Below are change in volume per atom, distance to the site's neighbours and density of states near the Fermi level of 15 point defects in crystals that contain phosphorus. They come from PBE calculations run in Quantum ESPRESSO 7.5.

\begin{tabular}{lrrrrr}
\hline
crystal & crystal structure & defect & change in volume (\%) & mean distance to neighbours (Å) & DOS within 0.4 eV of the Fermi level (states/eV per atom) \\
\hline
Al3GaPN3 & P3m1 & 16.7\% Zn & 0.9 & 1.97 & 0.091 \\
BaPd2P2 & P4/mmm & 25\% La & -3.7 & 3.42 & 0.359 \\
Ga2PN & P3m1 & 25\% S, −2\% biaxial strain in the (0001) plane & 2.9 & 2.40 & 0.132 \\
AlGa5P2N4 & P3m1 & 25\% O & 3.4 & 2.08 & 0.125 \\
Ca2P & R-3m & 14.3\% O, −1\% biaxial strain in the (0001) plane & -3.2 & 2.56 & 0.490 \\
MoP & WC type & 12.5\% S & 0.1 & 2.46 & 0.397 \\
Ga4AsPN2 & P3m1 & 25\% Cd & 6.7 & 2.26 & 0.240 \\
Au2PbP2 & Cmcm & 16.7\% Al & -1.4 & 3.13 & 0.328 \\
In6Sb2As3P & P3m1 & 16.7\% Hg & -0.9 & 2.94 & 0.504 \\
Sc3P2 & P4/m & 12.5\% As & 0.9 & 2.87 & 0.844 \\
AlIn3P2N2 & Cmm2 & 16.7\% Hg & -0.1 & 2.46 & 0.161 \\
TaNbP2 & Pmm2 & 25\% Hf & 1.7 & 2.61 & 0.335 \\
B3PN2 & P3m1 & 25\% O & -0.3 & 1.81 & 0.065 \\
Al2PN & R-3m & Se-doped, cell of 28 atoms & 2.1 & 2.55 & 0.205 \\
AlInSbP & P3m1 & 25\% Mg & -3.0 & 2.67 & 0.149 \\
\hline
\end{tabular}

The highest density of states near the Fermi level belongs to Sc3P2 with 12.5% As. The lowest belongs to B3PN2 with 25% O. As a tendency, a larger distance to the site's neighbours goes with a higher density of states near the Fermi level.

The tendency does not hold for AlInSbP with 25% Mg and MoP with 12.5% S. AlInSbP with 25% Mg has a larger distance to the site's neighbours (2.67 Å vs. 2.46 Å). Its density of states near the Fermi level is nonetheless lower (0.149 states/eV per atom vs. 0.397 states/eV per atom). Au2PbP2 with 16.7% Al and Ca2P with 14.3% O are another exception. Au2PbP2 with 16.7% Al has the larger distance to the site's neighbours, at 3.13 Å against 2.56 Å. Yet its density of states near the Fermi level is lower, at 0.328 states/eV per atom against 0.490 states/eV per atom.